# Calculated values: substitution energy and maximum atomic spin moment of iron-doped crystals

Calculation setup: PBEsol, code unnamed. The table gives substitution energy and maximum atomic spin moment for 13 iron-doped crystals.

```
crystal   crystal structure                                                               defect  substitution energy (eV)  max. spin moment of an atom (μB)
BaCu3O4                Cmmm                                           Fe-doped, cell of 32 atoms                    -1.187                              2.42
TiAlCo2             Heusler                                           Fe-doped, cell of 32 atoms                     0.135                              0.56
Co                      hcp                                           Fe-doped, cell of 36 atoms                     0.168                              2.46
Al4CoNi3             P4/mmm                                           Fe-doped, cell of 64 atoms                     0.297                              0.50
CuSn              NiAs type                                           Fe-doped, cell of 32 atoms                     0.500                              1.28
ScAl                   R-3m  Fe-doped, +4.5% biaxial strain in the (111) plane, cell of 32 atoms                     0.795                              1.77
CuPN2                 I-42d                                           Fe-doped, cell of 32 atoms                     1.084                              2.43
ZnTe               wurtzite                                           Fe-doped, cell of 36 atoms                     1.724                              3.14
SrSnO3                 Imma                                           Fe-doped, cell of 30 atoms                     2.177                              3.13
GaN                wurtzite                                           Fe-doped, cell of 48 atoms                     2.243                              3.40
Ge3N4                P6_3/m                                           Fe-doped, cell of 42 atoms                     2.297                              2.75
GeO2               P4_12_12                                           Fe-doped, cell of 24 atoms                     2.587                              2.85
LiO                P6_3/mmc                                           Fe-doped, cell of 72 atoms                     2.973                              2.68
```

Of all entries, Fe-doped GaN has the largest maximum atomic spin moment, at 3.40 μB. Fe-doped Al4CoNi3 has the smallest, at 0.50 μB. In most cases, the crystal with the higher substitution energy also has the larger maximum atomic spin moment. The tendency breaks for Fe-doped LiO and Fe-doped ZnTe. Although the substitution energy of Fe-doped LiO (2.973 eV) is higher than that of Fe-doped ZnTe (1.724 eV), the maximum atomic spin moment of Fe-doped LiO (2.68 μB) is smaller than that of Fe-doped ZnTe (3.14 μB). The 3 crystals that contain aluminium have a mean maximum atomic spin moment of 0.94 μB, the rest a mean of 2.65 μB. Only neutral defects are considered, and their energies take the pure elements as the source and sink of atoms.